Using VASP with r2SCAN+rVV10, we computed the maximum atomic spin moment and density of states near the Fermi level of 8 point defects in crystals that contain platinum. The table gives the values. Before these calculations, all structures had already been relaxed with PBEsol.

| crystal | crystal structure | defect | max. spin moment of an atom (μB) | DOS within 0.4 eV of the Fermi level (states/eV per atom) |
|---|---|---|---|---|
| FeCo2Ni4Pt | P-4m2 | Co-on-Fe antisite, cell of 32 atoms | 2.982 | 0.806 |
| Ni5Pt2 | R-3m | 20% Fe | 3.018 | 0.898 |
| Fe5Ni3Pt2 | P4/mmm | 20% Ru | 3.049 | 0.785 |
| Fe2PdPt | Cmmm | 25% Au | 3.171 | 0.563 |
| FeCoNiPt | Pmmm | 25% Cu | 3.185 | 0.499 |
| Fe3Pt | Cu3Au type | 16.7% Mn | 3.643 | 0.719 |
| MnFe2Ni5Pt4 | P4mm | 20% Au | 3.830 | 0.615 |
| MnPtSb | P4_2/mmc | 25% Cu | 4.217 | 0.383 |

The maximum atomic spin moment ranged from 2.982 μB for the Co-on-Fe antisite in FeCo2Ni4Pt to 4.217 μB for MnPtSb with 25% Cu. In most cases, the crystals with the larger maximum atomic spin moment showed the lower density of states near the Fermi level.

Comparing Fe3Pt with 16.7% Mn with Fe2PdPt with 25% Au gave an exception. Fe3Pt with 16.7% Mn had a larger maximum atomic spin moment, 3.643 μB against 3.171 μB, and still a density of states near the Fermi level that was higher, 0.719 states/eV per atom against 0.563 states/eV per atom. MnFe2Ni5Pt4 with 20% Au and FeCoNiPt with 25% Cu also went against the trend: MnFe2Ni5Pt4 with 20% Au had the larger maximum atomic spin moment (3.830 μB against 3.185 μB), yet its density of states near the Fermi level was higher than that of FeCoNiPt with 25% Cu (0.615 states/eV per atom against 0.499 states/eV per atom). The mean maximum atomic spin moment was 3.213 μB among the 5 crystals that contain nickel and 3.677 μB among the rest.